Computed values of density of states near the Fermi level and net spin moment per atom for films with (110) faces

Listed below are 9 films with (110) faces with their density of states near the Fermi level and net spin moment per atom. The values were calculated in FLEUR MaX-R8.1 at the PBE level. The geometries used here came from an earlier relaxation with PBEsol.

\begin{tabular}{lrrrr}
\hline
crystal & crystal structure & film & DOS within 0.2 eV of the Fermi level (states/eV per atom) & net moment per atom (μB) \\
\hline
Al2CoCu(110) & P4/mmm & 4.0 Å & 0.648 & 0.2 \\
TiTa2(110) & – & 14 Å, Ti at the surface & 1.528 & 0.3 \\
Zr2Fe3Rh5(110) & – & 10 Å, Zr at the surface & 1.014 & 1.2 \\
Fe2CoMo(110) & – & 8 Å, Mo at the surface & 1.215 & 1.3 \\
MnGa(110) & P4/mmm & 5.7 Å & 0.830 & 1.4 \\
FePt(110) & P4/mmm & 7.6 Å & 1.089 & 1.7 \\
MnCo(110) & CsCl type & 9.9 Å & 1.116 & 2.0 \\
MnRh(110) & CsCl type & 12.7 Å & 0.941 & 2.1 \\
Fe(110) & bcc & 9.9 Å & 1.150 & 2.3 \\
\hline
\end{tabular}

- The net spin moment per atom ranged from 0.2 μB for Al2CoCu(110) to 2.3 μB for Fe(110).
- The density of states near the Fermi level and the net spin moment per atom appeared unrelated across the table.
- Splitting the table into the 3 crystals that contain manganese and the rest gave mean net spin moments per atom of 1.8 μB and 1.2 μB.